## Calculated density, Poisson's ratio and volume per atom for crystals that contain niobium

Recorded below are the density, Poisson's ratio and volume per atom of 9 crystals that contain niobium. Every value was calculated with MACE-MPA-0 using MACE 0.3.16.

| crystal | structure | density (g/cm³) | Poisson's ratio | volume per atom (Å³) |
|---|---|---|---|---|
| Ba2LaNbO6 | Fm-3m | 5.9 | 0.3681 | 16.9 |
| NbO2 | Pa-3 | 6.2 | 0.3898 | 11.2 |
| Nb2Al3Co3 | P-4m2 | 6.6 | 0.3645 | 13.8 |
| NbCr3N4 | P4/mmm | 6.7 | 0.3575 | 9.5 |
| Ba2NbRuO6 | Fm-3m | 6.8 | 0.3157 | 13.9 |
| Hf2TiNbO8 | P-1 | 7.1 | 0.3114 | 12.2 |
| TiNbMo2 | P2/m | 8.4 | 0.3650 | 16.4 |
| Ti3Nb2Ru5 | P2/m | 9.1 | 0.3589 | 15.2 |
| NbAlWC | P6_3mc | 9.5 | 0.2757 | 13.8 |

- The highest Poisson's ratio belongs to NbO2 (0.3898) and the lowest to NbAlWC (0.2757).
- On the whole, the density is lower where the Poisson's ratio is higher.
- An exception is TiNbMo2: its Poisson's ratio is higher than that of NbCr3N4 (0.3650 against 0.3575), yet its density is higher (8.4 g/cm³ against 6.7 g/cm³).
- Ti3Nb2Ru5 and Ba2NbRuO6 likewise depart from the tendency. With 0.3589 against 0.3157, Ti3Nb2Ru5 has the higher Poisson's ratio, but its density (9.1 g/cm³) is higher than that of Ba2NbRuO6 (6.8 g/cm³).
- With nearly equal Poisson's ratio, 0.3575 for NbCr3N4 and 0.3589 for Ti3Nb2Ru5, the two crystals differ clearly in density: 6.7 g/cm³ against 9.1 g/cm³.